## Table of minimum direct gap, effective electron mass, extinction coefficient at 193 nm and formation energy for crystals of space group P4/mmm

For 8 crystals of space group P4/mmm, the minimum direct gap, effective electron mass, extinction coefficient at 193 nm and formation energy were calculated with r2SCAN, using VASP. The table collects the results.

| crystal | minimum direct gap (eV) | electron mass (mₑ) | extinction coefficient at 193 nm | formation energy (eV/atom) |
|---|---|---|---|---|
| Sr2ZrSnO6 | 3.7 | 0.3 | 1.0 | −3.048 |
| HfSnPb2O6 | 3.0 | 0.3 | 1.6 | −2.212 |
| ZrGe2SnO6 | 1.9 | 0.3 | 1.2 | −1.656 |
| CsMg4AsN2 | 0.9 | 0.2 | 1.5 | −0.572 |
| Mg3BN3 | 0.8 | 0.3 | 0.8 | −1.038 |
| CaMg2PN | 0.6 | 0.1 | 2.1 | −0.980 |
| CaMg2SbN | 0.5 | 0.1 | 1.8 | −0.918 |
| CaMg2AsN | 0.4 | 0.1 | 2.0 | −1.018 |

- Of all entries, CaMg2PN shows the highest extinction coefficient at 193 nm and Mg3BN3 the lowest extinction coefficient at 193 nm.
- Crystals with a higher extinction coefficient at 193 nm mostly have a smaller effective electron mass.
- Compare HfSnPb2O6 with CsMg4AsN2: a higher extinction coefficient at 193 nm for HfSnPb2O6 (1.6 against 1.5) comes with a larger effective electron mass (0.3 mₑ against 0.2 mₑ).